### Data on crystals of space group Pmmn that contain antimony: lattice parameter a and density

The values in this table are calculated lattice parameter a and density for 6 crystals of space group Pmmn that contain antimony, obtained with PBEsol as implemented in the unnamed code.

```
crystal	a (Å)	density (g/cm³)
AlSb	3.779	5.30
CdSnSbCl	3.990	6.19
CdSnSbBr	4.082	6.57
CdSnSbI	4.155	6.70
Gd4BiSbO4	3.845	8.54
Au3Sb	4.774	15.58
```

A higher density is, as a rule, accompanied by a larger lattice parameter a. Gd4BiSbO4 and CdSnSbBr go against this tendency. The density of Gd4BiSbO4 is higher (8.54 g/cm³ against 6.57 g/cm³), yet its lattice parameter a is smaller: 3.845 Å against 4.082 Å. The lattice parameter a increases steadily in the series CdSnSbCl 3.990 Å, CdSnSbBr 4.082 Å, CdSnSbI 4.155 Å.

Whether each of these crystals can be made is not shown by such calculations. Some exist only on paper.